## Calculated ionisation energy, band gap and electron affinity of films that contain oxygen

We calculated the ionisation energy, band gap and electron affinity for 9 films that contain oxygen and collected the results in the table below. The method was PBE+D4, and the program was CP2K. We did not relax the structures in this step. They had already been relaxed with PBE.

```
crystal        crystal structure    film  ionisation energy (eV)  band gap (eV)  electron affinity (eV)
Al2O3(10-11)                R-3c   7.9 Å                    7.30            3.6                     3.7
AlGaO3(0001)                 R-3  17.9 Å                    6.73            3.5                     3.2
MgO(001)               rock salt   4.3 Å                    5.23            3.4                     1.8
Ga2O3(100)                  C2/m   6.1 Å                    7.15            2.0                     5.1
LuInO3(100)                 C2/m  11.7 Å                    6.17            1.9                     4.2
BaO(110)               rock salt   9.9 Å                    2.62            1.4                     1.3
ZnCdO2(11-20)               P3m1   5.2 Å                    5.82            1.2                     4.7
BiSbO4(010)                 Cmmm   3.7 Å                    6.36            0.7                     5.6
Sr4As2O(100)              I4/mmm   9.7 Å                    2.56            0.6                     2.0
```

As a rule, a higher ionisation energy went along with a larger band gap in this table. The rule was a tendency, and it had exceptions. The trend breaks for BiSbO4(010) and MgO(001). Although the ionisation energy of BiSbO4(010) is higher (6.36 eV, compared with 5.23 eV for MgO(001)), the band gap of BiSbO4(010) is smaller (0.7 eV, compared with 3.4 eV).